# Results for crystals of space group Cm: volume per atom and minimum direct gap

The volume per atom and minimum direct gap of 15 crystals of space group Cm were computed in SIESTA 5.4.2 at the AM05 level and are listed here. Of the quantities shown, the mean atomic mass is the one set by the formula alone.

| crystal | volume per atom (Å³) | minimum direct gap (eV) | mean atomic mass (u) |
|---|---|---|---|
| KLaC2O6 | 13.61 | 4.069 | 29.8 |
| Ca4IBr7 | 34.17 | 3.967 | 70.5 |
| Pb4IBr7 | 38.52 | 2.655 | 126.3 |
| HfGeSn2O8 | 13.41 | 1.915 | 51.4 |
| Ga2AsP | 21.88 | 1.060 | 61.3 |
| Al3GaSb4 | 29.56 | 0.813 | 79.7 |
| SiGe | 21.74 | 0.767 | 50.4 |
| Zn5CdO6 | 12.50 | 0.614 | 44.6 |
| Si7Ge9 | 21.93 | 0.559 | 53.1 |
| CdHgS2 | 25.48 | 0.497 | 94.3 |
| In5AsP4 | 26.51 | 0.425 | 77.3 |
| MgZrS3 | 21.78 | 0.417 | 42.3 |
| Si5Ge7 | 21.93 | 0.412 | 54.1 |
| AlGa2Sb3 | 29.38 | 0.156 | 88.6 |
| GaIn2AsP2 | 25.01 | 0.153 | 72.7 |

The mean atomic mass does not follow the minimum direct gap in any clear way here. The largest minimum direct gap in the table belongs to KLaC2O6, at 4.069 eV, and the smallest to GaIn2AsP2, at 0.153 eV. Some of these crystals exist only on paper, and calculations of this kind do not show which can be made.